Calculations with VASP at the MS-B86bl level furnish the band gap, volume per atom and density of the 9 crystals that contain cadmium collected in the following table.

\begin{tabular}{lrrrr}
\hline
crystal & structure & band gap (eV) & volume per atom (Å³) & density (g/cm³) \\
\hline
Cd3Te2Se & Imm2 & 0.74 & 33.446 & 5.56 \\
CdBr2 & fluorite & 0.69 & 28.992 & 5.20 \\
CdTe & rock salt & 0.00 & 28.006 & 7.12 \\
CdS & wurtzite & 1.51 & 26.055 & 4.60 \\
CdS & R3m & 1.47 & 26.039 & 4.61 \\
CsCdF3 & cubic perovskite & 3.63 & 19.263 & 5.21 \\
KCdF3 & cubic perovskite & 3.50 & 18.099 & 3.83 \\
CdCN2 & R-3m & 2.53 & 13.795 & 4.59 \\
ZnCd2C3N6 & C2/m & 2.48 & 12.810 & 4.43 \\
\hline
\end{tabular}

The band gap is largest for CsCdF3, with 3.63 eV, and smallest for CdTe, with 0.00 eV. There is a general tendency for the band gap to be smaller in those crystals whose volume per atom is larger. Compare CsCdF3 with ZnCd2C3N6: the volume per atom is larger for CsCdF3 (19.263 Å³, against 12.810 Å³), whereas the band gap is larger (3.63 eV, against 2.48 eV).